This table lists 14 crystals of space group Pm-3m with their product of resistivity and mean free path, Debye temperature and bulk modulus. All values were calculated with PBEsol in the unnamed code.

```
crystal  resistivity × mean free path (×10⁻¹⁶ Ω m²)  elastic Debye temperature (K)  bulk modulus (GPa)
La3YN                                         11.87                            246                  57
La3MgO                                        12.31                            270                  61
La3InN                                        19.02                            284                  72
Lu3MgO                                        19.18                            298                  82
YSc3N                                          8.36                            303                  83
Y3GaO                                         15.29                            370                  93
Y3CdN                                         27.02                            381                  88
Y3MgN                                         20.41                            392                  77
Y3AlO                                         14.54                            404                  92
Ca3GeN                                        18.67                            423                  60
CdNi3N                                        14.05                            436                 212
Sc3CuO                                        16.36                            510                 113
Ti3CdC                                        14.08                            571                 158
Sc3AlO                                        13.31                            577                 110
```

Of all entries, CdNi3N has the highest bulk modulus (212 GPa) and La3YN the lowest (57 GPa). On the whole, Debye temperature follows bulk modulus: where the bulk modulus is higher, the Debye temperature tends to be higher. Not every pair follows this. YSc3N has a higher bulk modulus than Ca3GeN, 83 GPa against 60 GPa, yet its Debye temperature is lower: 303 K against 423 K. The 3 crystals that contain cadmium have a mean bulk modulus of 153 GPa. For the others, the mean is 82 GPa.